# Formation energy and volume per atom of crystals that contain titanium

For 10 crystals that contain titanium, the formation energy and volume per atom were calculated with SevenNet-l3i5+D3(BJ), using SevenNet. The values are given in the table below.

| crystal | formation energy (eV/atom) | volume per atom (Å³) |
|---|---|---|
| TiSnO3 (cubic perovskite) | −2.250 | 12.1 |
| ZrTiPb2O6 (Amm2) | −2.417 | 14.0 |
| CaTiO3 (cubic perovskite) | −3.169 | 11.5 |
| KLaTi2O6 (Amm2) | −3.143 | 12.0 |
| PbTiO3 (cubic perovskite) | −2.352 | 12.3 |
| Y4Hf3TiO14 (R-3m) | −3.570 | 12.7 |
| TiSiO4 (R-3m) | −2.785 | 20.5 |
| PbTiO3 (Amm2) | −2.366 | 12.6 |
| ZrTi2Si3O12 (P1) | −2.890 | 15.9 |
| HfTiO4 (P2_1) | −3.286 | 10.2 |

No consistent connection is found between the formation energy and the volume per atom of the crystals listed. The 3 crystals that contain lead have a mean formation energy of −2.378 eV/atom, the others one of −3.013 eV/atom. TiSnO3 is found to have the highest formation energy in the table (−2.250 eV/atom), while Y4Hf3TiO14 has the lowest (−3.570 eV/atom).